# Results for crystals that contain molybdenum: densities of states near the Fermi level

This section turns to 19 crystals that contain molybdenum, whose densities of states near the Fermi level were computed with WC as implemented in FLEUR and are listed in the table that follows. Before these calculations were carried out, the crystal structures had been relaxed with a different method, r2SCAN. It should be kept in mind that the mean atomic mass is determined by the formula and is not an outcome of the calculations.

<table>
<tr><th>crystal</th><th>structure</th><th>mean atomic mass (u)</th><th>DOS within 0.2 eV of the Fermi level (states/eV per atom)</th></tr>
<tr><td>Ti3Mo2C2N3</td><td>R3m</td><td>40.15</td><td>0.45</td></tr>
<tr><td>TiMoSi3Ge</td><td>Amm2</td><td>50.12</td><td>0.42</td></tr>
<tr><td>Ba2CoMoO6</td><td>Fm-3m</td><td>52.55</td><td>0.45</td></tr>
<tr><td>ZrMo2CN2</td><td>P3m1</td><td>53.86</td><td>0.50</td></tr>
<tr><td>Nb2Mo2CN3</td><td>P3m1</td><td>53.97</td><td>0.40</td></tr>
<tr><td>NbMo2N3</td><td>P-6</td><td>54.47</td><td>0.81</td></tr>
<tr><td>HfTiMo2Si4</td><td>Pmm2</td><td>66.32</td><td>0.46</td></tr>
<tr><td>TiMo</td><td>R-3m</td><td>71.91</td><td>1.27</td></tr>
<tr><td>NbCo2Mo</td><td>Cmmm</td><td>76.68</td><td>0.97</td></tr>
<tr><td>Ti2RuMo2</td><td>I4/mmm</td><td>77.74</td><td>0.50</td></tr>
<tr><td>Mo3Si</td><td>Pm-3n</td><td>78.98</td><td>0.50</td></tr>
<tr><td>CuMo</td><td>P4/nmm</td><td>79.75</td><td>0.62</td></tr>
<tr><td>W3Mo2N5</td><td>Cm</td><td>81.35</td><td>0.53</td></tr>
<tr><td>AlRu3Mo2</td><td>P4/mmm</td><td>87.02</td><td>0.91</td></tr>
<tr><td>Ta2VMoC2</td><td>P3m1</td><td>88.80</td><td>0.43</td></tr>
<tr><td>Ta2WMoP4</td><td>Pmm2</td><td>95.70</td><td>0.39</td></tr>
<tr><td>HfTiW2Mo2</td><td>Imm2</td><td>130.99</td><td>0.50</td></tr>
<tr><td>ZrHfW2Mo2</td><td>Imm2</td><td>138.22</td><td>0.49</td></tr>
<tr><td>WMo</td><td>R-3m</td><td>139.90</td><td>0.77</td></tr>
</table>

Of all the crystals listed, TiMo shows the highest density of states near the Fermi level (1.27 states/eV per atom), while the lowest density of states near the Fermi level belongs to Ta2WMoP4 (0.39 states/eV per atom). For the crystals considered here, knowing the mean atomic mass says little about the density of states near the Fermi level, as no consistent relation between them can be seen. NbCo2Mo and Ti2RuMo2 have nearly the same mean atomic mass, 76.68 u and 77.74 u, yet their values of density of states near the Fermi level differ clearly, at 0.97 states/eV per atom and 0.50 states/eV per atom.